**Band gaps, crystals of two elements**

For 14 crystals of two elements, band gaps as calculated with GLLB-SC using GPAW. Structures were relaxed beforehand with PBEsol. Mean atomic mass: from the formula, not from the calculations.

\begin{tabular}{lrrr}
\hline
crystal & structure & band gap (eV) & mean atomic mass (u) \\
\hline
SiO2 & C222\_1 & 9.959 & 20 \\
SiO2 & P3\_121 & 9.647 & 20 \\
LiBr & rock salt & 8.515 & 43 \\
AlN & rock salt & 7.679 & 20 \\
ZrO2 & P4\_2/mnm & 6.749 & 41 \\
Li2S & antifluorite & 5.980 & 15 \\
Rb2O & antifluorite & 5.192 & 62 \\
WO3 & P4/ncc & 2.615 & 58 \\
Cu2S & R-3m & 2.599 & 53 \\
AlAs & zinc blende & 2.521 & 51 \\
Mg3As2 & Pn-3m & 2.056 & 45 \\
InS & Pnnm & 1.680 & 73 \\
Si3Ge & R3m & 0.927 & 39 \\
OsSb2 & Pnnm & 0.467 & 145 \\
\hline
\end{tabular}

Crystals with a larger band gap mostly have a lower mean atomic mass. Rb2O and Si3Ge go against this. Rb2O has the larger band gap (5.192 eV against 0.927 eV) but a higher mean atomic mass (62 u against 39 u). A further exception: although the band gap of LiBr (8.515 eV) is larger than that of Li2S (5.980 eV), the mean atomic mass of LiBr (43 u) is higher than that of Li2S (15 u). 5 crystals contain oxygen. Their mean band gap is 6.832 eV, that of the others 3.603 eV.